### Point defects in crystals that contain gallium: outward shift of the neighbours, maximum shift of a host atom and maximum atomic spin moment

The table holds 13 point defects in crystals that contain gallium with their outward shift of the neighbours, maximum shift of a host atom and maximum atomic spin moment, all calculated with PBE using VASP.

| crystal | crystal structure | defect | mean outward shift of neighbours (Å) | max. shift of a host atom (Å) | max. spin moment of an atom (μB) |
|---|---|---|---|---|---|
| AlGaIn2N4 | Pm | Ga vacancy, cell of 31 atoms | 0.35 | 0.4 | 0.441 |
| Al3Ga2InN6 | P3m1 | Al vacancy (site 3 of 3), cell of 35 atoms | 0.30 | 0.3 | 0.452 |
| AlGa2In3N6 | Cm | Ga vacancy (site 1 of 2), cell of 35 atoms | 0.29 | 0.3 | 0.450 |
| MgGa4CdO8 | F-43m | Ga vacancy, cell of 27 atoms | 0.23 | 0.3 | 0.428 |
| GaBP2 | R3m | P vacancy (next to 3 B and 1 Ga), +1% biaxial strain in the (0001) plane, cell of 27 atoms | 0.23 | 0.6 | 0.095 |
| Al5GaN6 | R3 | Al vacancy (site 1 of 3), cell of 47 atoms | 0.22 | 0.2 | 0.421 |
| GaCuW2O8 | P2 | W vacancy (6-fold site), cell of 23 atoms | 0.22 | 0.4 | 0.461 |
| Ga2CdO4 | spinel | Cd-on-Ga antisite, cell of 28 atoms | 0.19 | 0.2 | 0.123 |
| AlGa3Sb2As2 | R3m | As-on-Ga antisite (next to 3 As and 1 Sb), cell of 32 atoms | 0.08 | 0.1 | 0.008 |
| AlGa2N3 | I-4m2 | N vacancy (next to 4 Ga), cell of 29 atoms | −0.07 | 0.1 | 0.080 |
| Ga4AsP3 | P-4m2 | P vacancy (site 2 of 2), cell of 31 atoms | −0.12 | 0.1 | 0.070 |
| Al6GaAs7 | R3m | As vacancy (site 6 of 7), cell of 41 atoms | −0.28 | 0.5 | 0.064 |
| AlGa3In2Sb6 | P3m1 | Ga vacancy (site 2 of 3), cell of 35 atoms | −0.33 | 0.7 | 0.070 |

The maximum atomic spin moment of the W vacancy in GaCuW2O8, 0.461 μB, is the largest maximum atomic spin moment here, while that of the As-on-Ga antisite in AlGa3Sb2As2, 0.008 μB, is the smallest maximum atomic spin moment. Where the maximum atomic spin moment is larger, the outward shift of the neighbours is usually larger too. The rule is not strict. The W vacancy in GaCuW2O8 and the Ga vacancy in AlGaIn2N4 do not fit the trend: maximum atomic spin moment 0.461 μB against 0.441 μB, yet outward shift of the neighbours 0.22 Å against 0.35 Å, so the outward shift of the neighbours of the W vacancy in GaCuW2O8 is smaller. I split the table: the 3 crystals that contain arsenic average 0.047 μB in maximum atomic spin moment, the remaining ones 0.302 μB.